We calculated the net spin moment per atom and surface energy for 17 films with (111) faces, using PBEsol in FLEUR, and collected the results in the table that follows.

```
crystal        crystal structure    film  net moment per atom (μB)  surface energy (J/m²)
Fe(111)                      bcc  12.1 Å                      2.25                   3.29
TiCo3(111)            Cu3Au type   8.2 Å                      0.72                   2.63
Co(111)                      fcc   8.0 Å                      1.66                   2.46
MnNi3(111)            Cu3Au type   8.1 Å                      1.28                   2.45
FeNi3(111)            Cu3Au type   6.0 Å                      1.24                   2.40
Ni(111)                      fcc  18.0 Å                      0.64                   2.29
Fe3Pt(111)            Cu3Au type   4.2 Å                      2.23                   2.26
Co3Pt(111)            Cu3Au type   6.2 Å                      1.46                   2.25
AlNi3(111)            Cu3Au type   8.1 Å                      0.18                   2.21
GaFe3(111)            Cu3Au type   8.3 Å                      1.70                   2.20
Fe3Pd(111)            Cu3Au type   4.2 Å                      2.16                   2.19
Ni3Pt(111)            Cu3Au type   4.2 Å                      0.66                   2.12
Fe3Ge(111)            Cu3Au type   4.1 Å                      1.71                   1.90
FePd3(111)            Cu3Au type  11.0 Å                      1.06                   1.80
GdPd3(111)            Cu3Au type   4.7 Å                      1.78                   1.47
La2MnGa6(111)              Fm-3m   5.1 Å                      0.21                   1.26
EuF2(111)               fluorite   6.6 Å                      2.33                   0.36
```

If you run down the column, EuF2(111) has the largest net spin moment per atom at 2.33 μB, and AlNi3(111) has the smallest at 0.18 μB. In this table the surface energy and the net spin moment per atom don't show any clear relation to each other. Averaged over the 5 crystals that contain nickel, the net spin moment per atom is 0.80 μB. For the remaining ones it is 1.61 μB.